**Density, volume per atom and formation energy for a set of crystals of space group C2/m**

For 11 crystals of space group C2/m, the density, volume per atom and formation energy were calculated with VASP at the PBEsol level and are given in the table. The mean atomic mass depends only on the formula and is therefore not a calculated result.

\begin{tabular}{lrrrr}
\hline
crystal & density (g/cm³) & volume per atom (Å³) & mean atomic mass (u) & formation energy (eV/atom) \\
\hline
MnAu4 & 17.0 & 16.43 & 168.6 & -0.043 \\
CoWMo2 & 12.6 & 14.29 & 108.7 & 0.175 \\
Hf5Ti3N8 & 11.2 & 10.64 & 71.8 & -1.951 \\
Hf4ZnAl6Ag & 8.6 & 16.85 & 87.4 & -0.419 \\
Zr3Hf2O10 & 8.2 & 10.72 & 52.7 & -3.561 \\
Ni2AsP & 7.1 & 12.99 & 55.8 & -0.421 \\
HfPtSn2Se8 & 6.8 & 25.15 & 103.6 & -0.555 \\
Sc8TeSe7 & 5.3 & 20.37 & 65.0 & -1.620 \\
Co3Ni2Si10 & 5.0 & 12.61 & 38.3 & -0.572 \\
Ti5Al3N8 & 5.0 & 8.97 & 27.0 & -1.648 \\
BaSrO4 & 4.2 & 19.12 & 48.2 & -1.924 \\
\hline
\end{tabular}

There is a tendency for the mean atomic mass to be higher in crystals whose formation energy is higher. Co3Ni2Si10 has a higher formation energy than Hf5Ti3N8 (-0.572 eV/atom against -1.951 eV/atom), but its mean atomic mass is lower (38.3 u against 71.8 u). The highest formation energy in the table is that of CoWMo2, 0.175 eV/atom, and the lowest is that of Zr3Hf2O10, -3.561 eV/atom.